Calculated values of maximum gap near the Fermi level and change in volume per atom for point defects in crystals that contain tellurium

The following table holds the maximum gap near the Fermi level and change in volume per atom of 11 point defects in crystals that contain tellurium. Each value was obtained from an r2SCAN calculation in the unnamed plane-wave code.

\begin{tabular}{lrrrr}
\hline
crystal & crystal structure & defect & max. gap near the Fermi level (eV) & change in volume (\%) \\
\hline
ZnCd3Hg2Te6 & P3m1 & 12.5\% In & 0.4 & 0.78 \\
Ga2Ag2TeS3 & C2 & Br-doped, cell of 32 atoms & 1.1 & 2.57 \\
Pb4TeSe3 & Cmmm & Bi-doped, cell of 32 atoms & 0.3 & -0.31 \\
Sc2GeTe2Se2 & Imm2 & 10\% As & 0.4 & 0.27 \\
Pb6Te2Se3S & C2/m & 11.1\% Cl & 0.8 & 0.90 \\
ZnCdTe2 & R3m & 25\% Al & 1.2 & -0.25 \\
GaCd2AgTe4 & I-42m & Al-doped, cell of 32 atoms & 1.0 & 0.02 \\
ZnTe & zinc blende & 6.25\% Ga & 1.4 & 1.32 \\
PbTe & rock salt & Bi-doped, cell of 32 atoms & 0.8 & -0.41 \\
GaCuTe2 & I-42d & 25\% Ag & 0.6 & 3.03 \\
CdTe & wurtzite & 5.56\% Ge & 0.9 & -1.20 \\
\hline
\end{tabular}

No clear trend links the change in volume per atom to the maximum gap near the Fermi level here.